We calculated the density, maximum zone-centre phonon frequency without LO shift, minimum optical phonon frequency and mean nearest-neighbour distance of 8 crystals that contain mercury with Stillinger-Weber, using LAMMPS 22 Jul 2025. The results are given in the table.

| crystal | density (g/cm³) | max. phonon at Γ, no LO shift (cm⁻¹) | min. optical phonon at Γ (cm⁻¹) | mean nearest-neighbour distance (Å) |
|---|---|---|---|---|
| Cd3Hg2Te3Se2 (R3m) | 6.771 | 238.94 | 27 | 2.6999 |
| ZnHg2Te3 (Imm2) | 7.389 | 258.58 | 47 | 2.6968 |
| Zn5HgTe5S (P3m1) | 6.025 | 392.28 | 26 | 2.5783 |
| Hg3SeS2 (R3) | 7.904 | 342.08 | 51 | 2.5514 |
| CdHg3S4 (P3m1) | 6.979 | 367.76 | 41 | 2.5326 |
| CdHgS2 (P3m1) | 6.266 | 370.43 | 74 | 2.5292 |
| Cd4HgS5 (P6_3mc) | 5.407 | 380.27 | 24 | 2.5274 |
| Zn3Hg2S5 (R3m) | 5.766 | 455.06 | 39 | 2.3853 |

The mean nearest-neighbour distance ranges from 2.3853 Å for Zn3Hg2S5 to 2.6999 Å for Cd3Hg2Te3Se2. There is a tendency for the mean nearest-neighbour distance to decrease as the maximum zone-centre phonon frequency without LO shift increases. The tendency does not hold for Zn5HgTe5S and CdHg3S4. Although the maximum zone-centre phonon frequency without LO shift of Zn5HgTe5S is higher (392.28 cm⁻¹ against 367.76 cm⁻¹), its mean nearest-neighbour distance is larger (2.5783 Å against 2.5326 Å).